## Lattice parameter c, band gap and elastic constant C11 of crystals of space group R3 that contain bromine

We used VASP 6.6.1 with PBE+D3(BJ) to calculate the lattice parameter c, band gap and elastic constant C11 of 6 crystals of space group R3 that contain bromine, and the table summarizes what came out.

```
crystal   c (Å)  band gap (eV)  C11 (GPa)
CdGeBr6  18.326           1.29       34.0
SnPbBr6  18.175           1.58       21.5
CdSnBr6  18.752           1.81       30.8
ZnSnBr6  18.771           1.85       39.4
BiSbBr6  19.099           2.38       23.5
HfCdBr6  18.778           2.81       28.3
```

Sorting the crystals by elastic constant C11 gives no clear ordering of the band gap. Of all the crystals listed, ZnSnBr6 has the highest elastic constant C11 (39.4 GPa) and SnPbBr6 the lowest (21.5 GPa).